Calculated mean nearest-neighbour distance and minimum direct gap for crystals of space group Fm-3m that contain oxygen

The table below lists the mean nearest-neighbour distance and minimum direct gap of 6 crystals of space group Fm-3m that contain oxygen. I calculated all values with PBEsol in VASP 6.6.1.

```
crystal,mean nearest-neighbour distance (Å),minimum direct gap (eV)
Mg2TaAlO6,2.02,1.61
Ca2AlBiO6,2.07,0.65
TaAlSn2O6,2.09,1.78
Sr2CaWO6,2.15,2.84
CaPb2TeO6,2.15,2.53
Ba2HfPbO6,2.25,2.34
```

I see a general tendency for the mean nearest-neighbour distance to be larger when the minimum direct gap is larger. It is a tendency, not a law. Sr2CaWO6 and Ba2HfPbO6 break the pattern. With 2.84 eV, Sr2CaWO6 has the larger minimum direct gap (against 2.34 eV for Ba2HfPbO6), while its mean nearest-neighbour distance of 2.15 Å is smaller than the 2.25 Å of Ba2HfPbO6. Ba2HfPbO6 has the largest mean nearest-neighbour distance here (2.25 Å), while Mg2TaAlO6 sits at the other end with 2.02 Å.